For each of 7 films with (10-10) faces, the table records the mean nearest-neighbour distance, maximum atomic spin moment and density of states near the Fermi level as calculated with PBEsol in VASP.

```
crystal,crystal structure,film,mean nearest-neighbour distance (Å),max. spin moment of an atom (μB),DOS within 0.2 eV of the Fermi level (states/eV per atom)
FeSb(10-10),NiAs type,3.4 Å,2.52,2.337,1.18
CrSb(10-10),NiAs type,6.8 Å,2.67,2.965,0.58
Cr3NiSb4(10-10),P-3m1,10.3 Å,2.62,3.073,0.61
MnCoS2(10-10),P-3m1,5.7 Å,2.22,1.739,0.70
Nb4V2C3(10-10),–,"8 Å, V at the surface",2.10,0.991,0.83
Ta3V2N5(10-10),–,"8 Å, V at the surface",2.03,0.903,0.60
Ni(10-10),hcp,8.5 Å,2.40,0.678,1.81
```

In this table the largest mean nearest-neighbour distance belongs to CrSb(10-10) (2.67 Å) and the smallest to Ta3V2N5(10-10) (2.03 Å). As a rule, though not without exceptions, the crystals whose mean nearest-neighbour distance is larger also have the larger maximum atomic spin moment. Compared with Nb4V2C3(10-10), Ni(10-10) has the larger mean nearest-neighbour distance (2.40 Å against 2.10 Å) and yet the smaller maximum atomic spin moment (0.678 μB against 0.991 μB).